A survey of elastic constant C11 and transverse speed of sound in crystals that contain tin

This table gathers the elastic constant C11 and transverse speed of sound of 16 crystals that contain tin, all computed at the PET-OMat-S level with UPET.

| crystal | structure | C11 (GPa) | transverse speed of sound (km/s) |
|---|---|---|---|
| Zn2SnS3 | P-3m1 | 102.39 | 2.4 |
| Sn3PbS4 | Pm-3m | 129.94 | 2.1 |
| Si7Sn3 | R3m | 120.99 | 3.3 |
| Si3Sn5 | P-43m | 75.43 | 2.6 |
| Si3Sn | P-4m2 | 132.23 | 3.5 |
| In2AgSn | P4/mmm | 68.46 | 1.0 |
| Sn2PbC3 | P3m1 | 223.55 | 3.1 |
| Mg3Sn | Cu3Au type | 64.59 | 2.3 |
| Cd4SnSe5 | R-3m | 88.94 | 1.9 |
| CoSnF6 | Fm-3m | 177.74 | 3.0 |
| InSnBi | I4mm | 45.87 | 0.8 |
| Ta4V6SiSn | P-3m1 | 259.26 | 2.6 |
| SnPb2Se3 | P-3m1 | 73.80 | 1.8 |
| Sn2PN | R-3m | 145.88 | 2.5 |
| Zr5AuSn3 | P6_3/mcm | 199.60 | 2.6 |
| CdSnS2 | R-3m | 92.08 | 2.0 |

Among these crystals, Ta4V6SiSn has the highest elastic constant C11, at 259.26 GPa, and InSnBi the lowest, at 45.87 GPa. There is a general tendency for the transverse speed of sound to be higher where the elastic constant C11 is higher. The trend fails for Sn3PbS4 against Si3Sn5: Sn3PbS4 leads in elastic constant C11 (129.94 GPa against 75.43 GPa), but its transverse speed of sound is lower (2.1 km/s against 2.6 km/s). Sn3PbS4 and Si3Sn have nearly the same elastic constant C11, 129.94 GPa and 132.23 GPa, but clearly different transverse speeds of sound: 2.1 km/s and 3.5 km/s.